### Table of maximum gap near the Fermi level, substitution energy and distance to the site's neighbours for selenium-doped crystals

For 19 selenium-doped crystals, the table gives the maximum gap near the Fermi level, substitution energy and distance to the site's neighbours as calculated with r2SCAN+D3(BJ) in the unnamed plane-wave code.

| crystal | crystal structure | defect | max. gap near the Fermi level (eV) | substitution energy (eV) | mean distance to neighbours (Å) |
|---|---|---|---|---|---|
| Sb2Te3 | R-3m | Se-doped, cell of 35 atoms | 0.37 | 1.23 | 3.4280 |
| Zn2In2S5 | R3m | Se-doped, cell of 36 atoms | 0.40 | 0.42 | 2.3323 |
| InSbTe2S | R3m | Se-doped, cell of 35 atoms | 0.50 | -0.18 | 2.7888 |
| GeBiTe3 | P-31m | Se-doped, cell of 30 atoms | 0.69 | -0.28 | 2.3735 |
| SbI3Cl8 | P-1 | Se-doped, cell of 36 atoms | 0.72 | 1.40 | 2.4453 |
| SrBi2O6 | P-31m | Se-doped, cell of 27 atoms | 0.78 | 2.34 | 2.6265 |
| SiB3 | Imma | Se-doped, cell of 64 atoms | 1.19 | 0.41 | 2.0648 |
| Sb2S3 | Pnma | Se-doped, cell of 40 atoms | 1.46 | 0.19 | 2.6631 |
| SiS2 | CdI2 type | Se-doped, cell of 54 atoms | 1.60 | 0.60 | 2.4172 |
| GeN2 | Pa-3 | Se-doped, cell of 24 atoms | 1.68 | 6.48 | 1.7719 |
| LiNbO3 | R3c | Se-doped, cell of 40 atoms | 1.96 | 5.42 | 2.4392 |
| GeO2 | P4_2/mnm | Se-doped, cell of 48 atoms | 2.21 | 5.45 | 1.9903 |
| ZnAg2SiS4 | Pc | Se-doped, cell of 32 atoms | 2.23 | 0.46 | 2.5022 |
| NbGaO4 | C2/m | Se-doped, cell of 36 atoms | 2.29 | 5.16 | 2.3585 |
| AgBC4N4 | P-43m | Se-doped, cell of 40 atoms | 2.48 | 2.88 | 1.6869 |
| SrSiO3 | cubic perovskite | Se-doped, cell of 40 atoms | 2.89 | 7.50 | 2.3316 |
| Li7TaO6 | R3 | Se-doped, cell of 56 atoms | 3.86 | 4.42 | 2.3736 |
| MgAl2O4 | Cmcm | Se-doped, cell of 70 atoms | 4.29 | 8.34 | 2.2563 |
| BeCl2 | Ibam | Se-doped, cell of 30 atoms | 4.49 | 2.93 | 2.2063 |

For the maximum gap near the Fermi level, the extremes are Se-doped BeCl2 at 4.49 eV and Se-doped Sb2Te3 at 0.37 eV. A larger maximum gap near the Fermi level mostly goes with a higher substitution energy in this table. The tendency does not hold for Se-doped Sb2S3 and Se-doped Sb2Te3: Se-doped Sb2S3 has the larger maximum gap near the Fermi level, 1.46 eV against 0.37 eV, but a lower substitution energy, 0.19 eV against 1.23 eV. Likewise, Se-doped AgBC4N4 does not fit the pattern when set beside Se-doped GeN2. Its maximum gap near the Fermi level is larger (2.48 eV against 1.68 eV), yet the substitution energy of Se-doped AgBC4N4 is lower than that of Se-doped GeN2, 2.88 eV against 6.48 eV. Although Se-doped GeO2 and Se-doped ZnAg2SiS4 match closely in maximum gap near the Fermi level, at 2.21 eV and 2.23 eV, their substitution energy is clearly different, 5.45 eV against 0.46 eV.